## Computed gap between filled and empty levels and maximum shift of a host atom of selected point defects in crystals that contain oxygen

Calculations with PBEsol in Quantum ESPRESSO 7.5 supplied the gap between filled and empty levels and maximum shift of a host atom shown below for 15 point defects in crystals that contain oxygen.

| crystal | crystal structure | defect | gap between filled and empty levels (eV) | max. shift of a host atom (Å) |
|---|---|---|---|---|
| WO3 | P4/ncc | Cu interstitial, cell of 33 atoms | 0.0 | 0.330 |
| GeO2 | P4_2/mnm | Li interstitial, cell of 25 atoms | 0.0 | 0.165 |
| SiO2 | I-4m2 | O vacancy (site 2 of 3), cell of 29 atoms | 5.4 | 0.201 |
| BaTiO3 | R3m | Ti vacancy, cell of 34 atoms | 0.0 | 0.278 |
| ZnCdO2 | P3m1 | O vacancy (site 4 of 6), cell of 35 atoms | 0.0 | 0.356 |
| SiGeO4 | Pmmm | Ge-on-Si antisite (site 1 of 2), cell of 36 atoms | 2.9 | 0.081 |
| K3Ta2NbO9 | P4/mmm | K vacancy (site 2 of 2), cell of 29 atoms | 0.0 | 0.036 |
| SrMoSnO6 | P312 | Sn interstitial, cell of 28 atoms | 0.1 | 2.621 |
| Rb2Zr3OF12 | R-3m | Rb interstitial, cell of 37 atoms | 0.0 | 0.804 |
| Ga2Cd3O6 | R3m | Cu interstitial, cell of 34 atoms | 0.0 | 1.969 |
| In2MoO6 | P-31m | O vacancy, cell of 26 atoms | 1.3 | 0.630 |
| Li2O | antifluorite | O vacancy, cell of 23 atoms | 1.9 | 0.067 |
| NbO2 | I4_1/a | O vacancy (site 1 of 2), cell of 23 atoms | 0.0 | 0.244 |
| AgAuO | Cmme | Au-on-Ag antisite, cell of 24 atoms | 0.4 | 0.232 |
| BeO | wurtzite | Be vacancy, cell of 35 atoms | 0.0 | 0.173 |

No consistent connection between the maximum shift of a host atom and the gap between filled and empty levels can be seen among these crystals.